Point defects in crystals that contain hafnium and their calculated maximum gap near the Fermi level and substitution energy

For 10 point defects in crystals that contain hafnium, we calculated the maximum gap near the Fermi level and substitution energy with r2SCAN, using VASP. The results are collected in the table below.

```
crystal,crystal structure,defect,max. gap near the Fermi level (eV),substitution energy (eV)
ZrHfGe2O8,I-4,"Al-doped, cell of 24 atoms",4.6,-1.342
ZrHfO4,Pmn2_1,"Sc-doped, cell of 24 atoms",4.3,2.754
ZrHf3O8,Amm2,"Nb-doped, cell of 24 atoms",3.3,3.618
HfO2,Pbca,"N-doped, cell of 48 atoms",3.2,5.647
Zr2HfTiO8,I-4,"V-doped, cell of 48 atoms",2.0,2.303
Hf3N4,I-43d,"Te-doped, cell of 56 atoms",1.4,8.899
HfTiO4,Pmma,"Pd-doped, cell of 24 atoms",1.4,9.559
Ba2HfO4,I4/mmm,"V-doped, cell of 35 atoms",1.3,3.588
HfSiC2,P3m1,"N-doped, cell of 32 atoms",1.0,-2.530
HfSnS4,Imma,"Al-doped, cell of 24 atoms",0.7,3.192
```

Within this table, the substitution energy and the maximum gap near the Fermi level show no clear relation. Although the substitution energy of Nb-doped ZrHf3O8 (3.618 eV) is close to that of V-doped Ba2HfO4 (3.588 eV), their maximum gaps near the Fermi level differ clearly, at 3.3 eV and 1.3 eV.

The maximum gap near the Fermi level ranges from 0.7 eV for Al-doped HfSnS4 to 4.6 eV for Al-doped ZrHfGe2O8. Averaged over the 4 crystals that contain zirconium, the maximum gap near the Fermi level is 3.5 eV. For the remaining crystals, the average is 1.5 eV. Only neutral defects are considered, and the pure elements serve as the source and sink for the exchanged atoms.